The following table covers 18 crystals of three elements. The minimum direct gap and effective hole mass given there were calculated in CP2K with PBEsol. The crystal structures had been relaxed beforehand with PBE. The mean atomic mass is simply derived from the formula and is not a calculated result.

| crystal | minimum direct gap (eV) | hole mass (mₑ) | mean atomic mass (u) |
|---|---|---|---|
| Al2AsP (P2_13) | 0.6 | 0.193 | 39.96 |
| AlIn4P5 (R3m) | 0.7 | 0.143 | 64.11 |
| Al5Sb4As (Imm2) | 0.9 | 0.300 | 69.69 |
| Zr3HfS8 (Amm2) | 0.9 | 0.362 | 59.05 |
| Al4SbAs3 (Cm) | 0.9 | 0.208 | 56.81 |
| Zn4HgS5 (I-4m2) | 1.0 | 0.294 | 62.24 |
| WSnO5 (Pmn2_1) | 1.1 | 2.509 | 54.65 |
| TaAl3O7 (Cmmm) | 1.5 | 0.930 | 33.99 |
| AlGa4P5 (Cm) | 1.7 | 0.215 | 46.07 |
| SiGe5N8 (F-43m) | 1.8 | 0.697 | 35.95 |
| Al6GaP7 (R3m) | 2.0 | 0.416 | 32.03 |
| Zr2Sn3O10 (Cmmm) | 2.0 | 1.867 | 46.57 |
| ScNbO4 (Cmmm) | 2.1 | 2.058 | 33.64 |
| PbZrO3 (I4/mcm) | 2.2 | 0.728 | 69.28 |
| PbZrO3 (I4/m) | 2.3 | 1.124 | 69.28 |
| SrZrO3 (I4/mcm) | 3.6 | 2.242 | 45.37 |
| Li8SnO6 (R-3) | 3.7 | 2.095 | 18.01 |
| Li8HfO6 (R-3) | 5.4 | 1.267 | 22.00 |

Of the crystals in the table, Li8HfO6 has the largest minimum direct gap, at 5.4 eV, and Al2AsP has the smallest minimum direct gap, at 0.6 eV. The minimum direct gap and the effective hole mass tend to rise together: crystals with a larger minimum direct gap mostly show a larger effective hole mass. An exception can be seen in PbZrO3 (I4/mcm), whose minimum direct gap (2.2 eV) is larger than that of WSnO5 (1.1 eV), while its effective hole mass (0.728 mₑ) is smaller than that of WSnO5 (2.509 mₑ). The 9 crystals that contain oxygen have a mean minimum direct gap of 2.7 eV, the others one of 1.2 eV.